# Computed mean nearest-neighbour distance and degree of spin polarisation near the Fermi level for crystals that contain cobalt

The table lists mean nearest-neighbour distance and degree of spin polarisation near the Fermi level for 13 crystals that contain cobalt, calculated with PBEsol in VASP.

| crystal | mean nearest-neighbour distance (Å) | degree of spin polarisation (%) |
|---|---|---|
| Sr2TiCoO6 (P4/mmm) | 2.05 | 87 |
| Fe4CoO5 (I4/mmm) | 2.09 | 89 |
| Mn2GaCo4Si (R-3m) | 2.38 | 95 |
| CoNi2Cu (Pmm2) | 2.43 | 69 |
| Fe5Co2Ni2Pt (P4/mmm) | 2.44 | 73 |
| Co2Ag (I4/mmm) | 2.44 | 60 |
| Co5Cu (P-62m) | 2.45 | 60 |
| Co5Ir (Cmmm) | 2.46 | 29 |
| GdFeCoGe2 (I-4m2) | 2.46 | 8 |
| Fe4CoNi2Pt (P4/mmm) | 2.48 | 27 |
| InCo3NiCu3 (P-6m2) | 2.48 | 63 |
| AlCoRh (P3m1) | 2.49 | 36 |
| Co3Ni2Pt3 (Pmm2) | 2.54 | 62 |

Mean nearest-neighbour distance is largest for Co3Ni2Pt3, at 2.54 Å, and smallest for Sr2TiCoO6, at 2.05 Å. The table shows degree of spin polarisation near the Fermi level falling as mean nearest-neighbour distance rises. Crystals with a larger mean nearest-neighbour distance mostly have a lower degree of spin polarisation near the Fermi level. Co3Ni2Pt3 and GdFeCoGe2 break the pattern. Mean nearest-neighbour distance: 2.54 Å for Co3Ni2Pt3, 2.46 Å for GdFeCoGe2. Degree of spin polarisation near the Fermi level: 62 % for Co3Ni2Pt3, 8 % for GdFeCoGe2, so the degree of spin polarisation near the Fermi level of Co3Ni2Pt3 is higher. Likewise, InCo3NiCu3 does not follow the tendency when set against Co2Ag. Its mean nearest-neighbour distance is larger (2.48 Å compared with 2.44 Å), and still its degree of spin polarisation near the Fermi level is higher (63 % compared with 60 %).